Results: band gap, density, formation energy and mean nearest-neighbour distance of crystals that contain oxygen

For 14 crystals that contain oxygen, the band gap, density, formation energy and mean nearest-neighbour distance were computed with PBE using VASP 6.6.1, and the results are collected in the following table.

| crystal | structure | band gap (eV) | density (g/cm³) | formation energy (eV/atom) | mean nearest-neighbour distance (Å) |
|---|---|---|---|---|---|
| BaCaZrHfO6 | Pmmm | 3.359 | 6.23 | -3.2674 | 2.249 |
| Y2MnAlO6 | R-3 | 0.000 | 5.40 | -2.9121 | 1.984 |
| Ba2NbSbO6 | P4/mmm | 0.000 | 6.28 | -2.4165 | 2.249 |
| Nb3VO8 | Cmmm | 0.000 | 5.45 | -2.5580 | 2.014 |
| SrZr2PbO6 | Pmm2 | 3.334 | 6.42 | -2.8930 | 2.162 |
| ScAlO3 | cubic perovskite | 1.430 | 4.11 | -2.8597 | 1.974 |
| LaScNb2O8 | C2 | 3.293 | 5.43 | -3.0918 | 1.962 |
| KScRu2O6 | Amm2 | 0.000 | 5.20 | -1.5395 | 2.038 |
| YbLaTi2O6 | P4/mmm | 0.000 | 7.02 | -3.2528 | 2.105 |
| KLiO | P6_3/mmc | 2.545 | 2.40 | -1.3593 | 2.291 |
| LiNbO2 | P3m1 | 0.000 | 5.36 | -2.1635 | 2.075 |
| Ga2Ge2O7 | C2/c | 2.487 | 4.75 | -1.7091 | 1.779 |
| Zn3GeO4 | P3m1 | 0.590 | 5.15 | -1.2249 | 2.019 |
| Mg3Zn5O8 | Amm2 | 1.689 | 4.26 | -1.8787 | 1.969 |

Of the crystals listed, Zn3GeO4 has the highest formation energy, -1.2249 eV/atom, and BaCaZrHfO6 has the lowest formation energy, -3.2674 eV/atom. The densities roughly run against the formation energies, with the lower densities found mostly among the crystals of higher formation energy.

Compare Ba2NbSbO6 and Y2MnAlO6: the formation energy is higher for Ba2NbSbO6 (-2.4165 eV/atom against -2.9121 eV/atom), whereas the density of Ba2NbSbO6 is higher (6.28 g/cm³ against 5.40 g/cm³). This does not follow the tendency. For SrZr2PbO6 and ScAlO3, the formation energies agree closely (-2.8930 eV/atom and -2.8597 eV/atom), while the density is 6.42 g/cm³ for the first and 4.11 g/cm³ for the second. Measured volumes are usually slightly smaller than those from PBE. The calculated densities are therefore slightly low. The calculations do not establish that every crystal listed can be made. Some of them are purely hypothetical.